Using GPAW and PBE, we obtained the outward shift of the neighbours and maximum shift of a host atom of 20 nitrogen vacancies, listed in the table that follows.

```
crystal     crystal structure                                                               defect  mean outward shift of neighbours (Å)  max. shift of a host atom (Å)
HfN                 rock salt                                          N vacancy, cell of 31 atoms                                -0.013                           0.03
Zr2TiN3                 P-3m1                           N vacancy (next to 6 Zr), cell of 23 atoms                                 0.037                           0.04
Si3N4                   Fd-3m                                          N vacancy, cell of 27 atoms                                 0.002                           0.05
AlBPN                    P3m1  N vacancy, −1% biaxial strain in the (0001) plane, cell of 35 atoms                                -0.003                           0.09
Ge3N4                  P6_3/m                            N vacancy (site 1 of 2), cell of 27 atoms                                -0.101                           0.10
SiGe5N8                    Pm                            N vacancy (site 4 of 8), cell of 27 atoms                                -0.102                           0.12
Mg2SiGeN4                  Pc                            N vacancy (site 3 of 4), cell of 31 atoms                                -0.033                           0.13
Ge2SnN4                  Imma                  N vacancy (next to 3 Ge and 1 Sn), cell of 27 atoms                                 0.013                           0.13
Si5GeN8                    Pm                            N vacancy (site 8 of 8), cell of 27 atoms                                -0.080                           0.15
Y2ScInN4                I-4m2             N vacancy (next to 2 In, 1 Sc and 3 Y), cell of 31 atoms                                 0.033                           0.15
Ge2SiN4                   R3m                            N vacancy (site 3 of 4), cell of 27 atoms                                -0.007                           0.17
Si4GeSnN8                  Pm                            N vacancy (site 6 of 8), cell of 27 atoms                                -0.070                           0.17
Si2Ge3SnN8                 Pm                            N vacancy (site 8 of 8), cell of 27 atoms                                -0.042                           0.18
Ge2N2O                 Cmc2_1                                          N vacancy, cell of 29 atoms                                -0.096                           0.27
Sc4AlInN6                Cmmm                            N vacancy (site 2 of 4), cell of 23 atoms                                 0.029                           0.28
SiGe4SnN8                C2/m                  N vacancy (next to 3 Ge and 1 Sn), cell of 27 atoms                                -0.026                           0.34
Si2GeN4                    Cc                            N vacancy (site 1 of 4), cell of 27 atoms                                -0.072                           0.35
AlB2N3                     Cm                            N vacancy (next to 2 B), cell of 29 atoms                                 0.136                           0.45
Al2PN                     R3m                                          N vacancy, cell of 27 atoms                                 0.081                           0.50
Si3Ge3N8                  P-6                  N vacancy (next to 2 Ge and 1 Si), cell of 27 atoms                                 0.130                           0.81
```

Knowing the maximum shift of a host atom of a crystal in this set says little about its outward shift of the neighbours. The N vacancy in Si3Ge3N8 has the largest maximum shift of a host atom in the table, at 0.81 Å, and the N vacancy in HfN has the smallest maximum shift of a host atom, at 0.03 Å.